## Distance to the site's neighbours and change in volume per atom calculated for point defects in crystals that contain antimony

Using SIESTA, the distance to the site's neighbours and change in volume per atom of the 10 point defects in crystals that contain antimony collected in this table were computed with PBEsol.

```
crystal     crystal structure                                             defect  mean distance to neighbours (Å)  change in volume (%)
Al2GaInSb4               P3m1                         Pb-doped, cell of 32 atoms                            2.921                 1.155
InAlSb2                   R3m   14.3% Cd, −1% biaxial strain in the (0001) plane                            2.779                 0.512
In2SbP                    R3m                                            14.3% S                            2.722                 1.188
Ga3SbAsP                 P3m1                                           8.33% Sn                            2.707                 3.126
ZrCdSb2                  P3m1                                           16.7% Cu                            2.694                -2.221
AlInSbP                  P3m1                                             25% Mg                            2.663                -2.768
GaSb                   Cmc2_1  12.5% Sn, −1% biaxial strain in the (10-10) plane                            2.604                 0.040
BaCa2SbN               P4/mmm                                            12.5% O                            2.577                -0.080
RuSb2                    Pnnm    25% Fe, −2.4% biaxial strain in the (001) plane                            2.570                -0.835
Li3SbTe4                P-43m                          P-doped, cell of 32 atoms                            2.564                -4.883
```

At the upper end of the range of distance to the site's neighbours lies Pb-doped Al2GaInSb4 with 2.921 Å, and at the lower end P-doped Li3SbTe4 with 2.564 Å. In most cases, a larger distance to the site's neighbours goes together with a larger change in volume per atom. An exception is Pb-doped Al2GaInSb4: its distance to the site's neighbours (2.921 Å) is larger than that of Ga3SbAsP with 8.33% Sn (2.707 Å), yet its change in volume per atom, 1.155 %, is smaller than that of Ga3SbAsP with 8.33% Sn (3.126 %). Splitting the table into the 3 crystals that contain aluminium and the rest gives mean values of distance to the site's neighbours of 2.788 Å and 2.634 Å, respectively. Close agreement in distance to the site's neighbours between Ga3SbAsP with 8.33% Sn (2.707 Å) and ZrCdSb2 with 16.7% Cu (2.694 Å) is not matched by their change in volume per atom, which is 3.126 % and -2.221 %.